Crystals of space group Fm-3m that contain molybdenum: formation energy and lattice parameter a

The table below gives calculated formation energy and lattice parameter a for 8 crystals of space group Fm-3m that contain molybdenum, obtained with LAK as implemented in VASP 6.6.1. The column giving mean atomic mass is obtained from each formula and is not an outcome of the calculations.

| crystal | mean atomic mass (u) | formation energy (eV/atom) | a (Å) |
|---|---|---|---|
| Cr3Mo | 63 | 0.503 | 5.9189 |
| CrMo3 | 85 | 0.205 | 6.2504 |
| AlMo3 | 79 | -0.034 | 6.3399 |
| W3Mo | 162 | -0.006 | 6.3758 |
| WMo3 | 118 | -0.007 | 6.3994 |
| Ta3Mo | 160 | -0.052 | 6.6243 |
| WMoO6 | 47 | -2.210 | 7.6339 |
| Ba2WMoO6 | 65 | -2.735 | 8.2492 |

In most cases, the entries with a larger lattice parameter a are those with a lower formation energy. The trend does not hold for W3Mo and AlMo3. Although W3Mo has the larger lattice parameter a of the two (6.3758 Å versus 6.3399 Å), its formation energy of -0.006 eV/atom is higher than that of AlMo3 (-0.034 eV/atom).